Each row is one of 13 crystals of four elements, and the columns give the elastic constant C44 and mean nearest-neighbour distance. The numbers are calculated, using PET-OMat-S as implemented in UPET.

```json
[
  {"crystal": "Ac4CdHgGe2", "structure": "R-3m", "C44 (GPa)": 12, "mean nearest-neighbour distance (Å)": 3.44},
  {"crystal": "MgCd2SeS2", "structure": "P3m1", "C44 (GPa)": 15, "mean nearest-neighbour distance (Å)": 2.56},
  {"crystal": "MgZn5Te3Se3", "structure": "P3m1", "C44 (GPa)": 16, "mean nearest-neighbour distance (Å)": 2.55},
  {"crystal": "Ba2NaLiBi2", "structure": "P-62m", "C44 (GPa)": 20, "mean nearest-neighbour distance (Å)": 3.36},
  {"crystal": "KScTeS", "structure": "R3m", "C44 (GPa)": 23, "mean nearest-neighbour distance (Å)": 2.87},
  {"crystal": "LiLu4ScS8", "structure": "F-43m", "C44 (GPa)": 24, "mean nearest-neighbour distance (Å)": 2.53},
  {"crystal": "GaIn2B2P5", "structure": "R3m", "C44 (GPa)": 38, "mean nearest-neighbour distance (Å)": 2.18},
  {"crystal": "NiPd2PtSi2", "structure": "P-4m2", "C44 (GPa)": 46, "mean nearest-neighbour distance (Å)": 2.43},
  {"crystal": "CoRuSi2Ge2", "structure": "R-3m", "C44 (GPa)": 55, "mean nearest-neighbour distance (Å)": 2.38},
  {"crystal": "ScMn2BiO6", "structure": "R3", "C44 (GPa)": 60, "mean nearest-neighbour distance (Å)": 2.04},
  {"crystal": "InCo6BiN2", "structure": "P4/mmm", "C44 (GPa)": 60, "mean nearest-neighbour distance (Å)": 2.11},
  {"crystal": "ZnNiCuAu", "structure": "F-43m", "C44 (GPa)": 67, "mean nearest-neighbour distance (Å)": 2.61},
  {"crystal": "Ce2AlFeO6", "structure": "P4/mmm", "C44 (GPa)": 87, "mean nearest-neighbour distance (Å)": 2.06}
]
```

If you sort by elastic constant C44, the mean nearest-neighbour distance tends to drop as you go along. It is a tendency, not a strict rule. Not every pair fits. For ZnNiCuAu the elastic constant C44 is 67 GPa and for GaIn2B2P5 it is 38 GPa, so ZnNiCuAu is ahead there. Its mean nearest-neighbour distance, however, is larger: 2.61 Å for ZnNiCuAu, 2.18 Å for GaIn2B2P5. The mean nearest-neighbour distance spans from 2.04 Å for ScMn2BiO6 up to 3.44 Å for Ac4CdHgGe2.

Keep in mind that a calculation of this kind cannot show whether each of these crystals can actually be made. Some of them exist only on paper.